### Elastic constant C13 and mean nearest-neighbour distance of crystals that contain sulfur

The table lists elastic constant C13 and mean nearest-neighbour distance for 12 crystals that contain sulfur. We compute every value with SevenNet-l3i5, running SevenNet 0.13.0.

\begin{tabular}{lrrr}
\hline
crystal & structure & C13 (GPa) & mean nearest-neighbour distance (Å) \\
\hline
Zn6TeS5 & P3m1 & 41.39 & 2.38 \\
Zn2AlInP2S2 & R3m & 40.90 & 2.38 \\
HfCu2HgS4 & I-42m & 53.84 & 2.38 \\
Zr2HfGeS8 & P-42m & 70.66 & 2.48 \\
MnCrS2 & P4/mmm & 40.50 & 2.52 \\
CdS & wurtzite & 38.80 & 2.57 \\
Cd6TeSe2S3 & P3m1 & 33.22 & 2.62 \\
La2HSeSF & P-6m2 & 38.10 & 2.63 \\
Zn4Te2SeS & P4/mmm & 42.10 & 2.67 \\
Na4SrCS & P-6m2 & 13.50 & 2.69 \\
CaYAsS & P4/mmm & 26.70 & 2.89 \\
Pb2TeS & P4/mmm & 11.18 & 3.15 \\
\hline
\end{tabular}

With 2.67 Å for Zn4Te2SeS and 2.69 Å for Na4SrCS, the mean nearest-neighbour distance barely differs, yet we get 42.10 GPa and 13.50 GPa for the elastic constant C13. If we compare any two crystals, the one with the larger mean nearest-neighbour distance most often has the lower elastic constant C13. Compare Zn4Te2SeS with MnCrS2. With 2.67 Å against 2.52 Å, Zn4Te2SeS has the larger mean nearest-neighbour distance, yet its elastic constant C13 of 42.10 GPa comes out higher than the 40.50 GPa we find for MnCrS2. We also see it for Zr2HfGeS8 compared with Zn6TeS5: Zr2HfGeS8 has the larger mean nearest-neighbour distance, 2.48 Å to 2.38 Å, while its elastic constant C13 of 70.66 GPa is higher than the 41.39 GPa we get for Zn6TeS5.